# Crystals of space group R3m: Fermi velocity and density of states near the Fermi level

Calculations with PBEsol in VASP 6.6.1 supplied the Fermi velocity and density of states near the Fermi level shown for the 12 crystals of space group R3m in this table.

```json
[
  {"crystal": "SrZrPI", "mean Fermi velocity (×10⁵ m/s)": 1.97, "DOS within 0.2 eV of the Fermi level (states/eV per atom)": 0.45},
  {"crystal": "AlSbPN", "mean Fermi velocity (×10⁵ m/s)": 12.55, "DOS within 0.2 eV of the Fermi level (states/eV per atom)": 0.23},
  {"crystal": "NbSiCN", "mean Fermi velocity (×10⁵ m/s)": 4.74, "DOS within 0.2 eV of the Fermi level (states/eV per atom)": 0.15},
  {"crystal": "InAgPI", "mean Fermi velocity (×10⁵ m/s)": 5.20, "DOS within 0.2 eV of the Fermi level (states/eV per atom)": 0.31},
  {"crystal": "SiPb3", "mean Fermi velocity (×10⁵ m/s)": 6.28, "DOS within 0.2 eV of the Fermi level (states/eV per atom)": 0.25},
  {"crystal": "GeSnSeC", "mean Fermi velocity (×10⁵ m/s)": 6.67, "DOS within 0.2 eV of the Fermi level (states/eV per atom)": 0.44},
  {"crystal": "TiCrC", "mean Fermi velocity (×10⁵ m/s)": 2.38, "DOS within 0.2 eV of the Fermi level (states/eV per atom)": 0.83},
  {"crystal": "ZrMoCN", "mean Fermi velocity (×10⁵ m/s)": 5.08, "DOS within 0.2 eV of the Fermi level (states/eV per atom)": 0.37},
  {"crystal": "ZrNbSiC", "mean Fermi velocity (×10⁵ m/s)": 3.61, "DOS within 0.2 eV of the Fermi level (states/eV per atom)": 0.67},
  {"crystal": "CoAgBr2", "mean Fermi velocity (×10⁵ m/s)": 1.61, "DOS within 0.2 eV of the Fermi level (states/eV per atom)": 0.66},
  {"crystal": "ZrCrCN", "mean Fermi velocity (×10⁵ m/s)": 3.00, "DOS within 0.2 eV of the Fermi level (states/eV per atom)": 0.58},
  {"crystal": "TiWC", "mean Fermi velocity (×10⁵ m/s)": 2.68, "DOS within 0.2 eV of the Fermi level (states/eV per atom)": 0.69}
]
```

There is a broad tendency for the density of states near the Fermi level to move opposite to the Fermi velocity, so that a higher Fermi velocity mostly comes with a lower density of states near the Fermi level. Among the crystals that break the pattern are GeSnSeC and NbSiCN, where a higher Fermi velocity for GeSnSeC (6.67 ×10⁵ m/s against 4.74 ×10⁵ m/s) goes with a higher density of states near the Fermi level (0.44 states/eV per atom against 0.15 states/eV per atom). At 0.83 states/eV per atom, the density of states near the Fermi level of TiCrC is the highest listed, whereas that of NbSiCN, at 0.15 states/eV per atom, is the lowest.